This table lists mean nearest-neighbour distance and surface energy for 10 films that contain sulfur, all calculated with PET-MAD-S 1.6+D3(BJ) in UPET.

| crystal | crystal structure | film | mean nearest-neighbour distance (Å) | surface energy (J/m²) |
|---|---|---|---|---|
| Al2CS(11-20) | P3m1 | 6.9 Å | 1.98 | 1.4 |
| Ag2GeS3(010) | Cmc2_1 | 10.6 Å | 2.28 | 0.4 |
| Zn2CdS3(100) | I-4m2 | 7.9 Å | 2.31 | 0.6 |
| CdZnS2(11-20) | R3m | 11.8 Å | 2.34 | 0.6 |
| Li2S(111) | antifluorite | 16.4 Å | 2.43 | 0.6 |
| CdS(110) | zinc blende | 4.2 Å | 2.45 | 0.5 |
| Sr2SO(11-20) | R-3m | 7.9 Å | 2.50 | 0.9 |
| KBiS2(11-20) | R-3m | 12.3 Å | 2.74 | 0.5 |
| ThS2(001) | Pnma | 17.1 Å | 2.79 | 1.1 |
| CaS(001) | rock salt | 11.3 Å | 2.81 | 0.7 |

There's no obvious trend connecting mean nearest-neighbour distance with surface energy in these data. The range of surface energy runs from 0.4 J/m² for Ag2GeS3(010) up to 1.4 J/m² for Al2CS(11-20).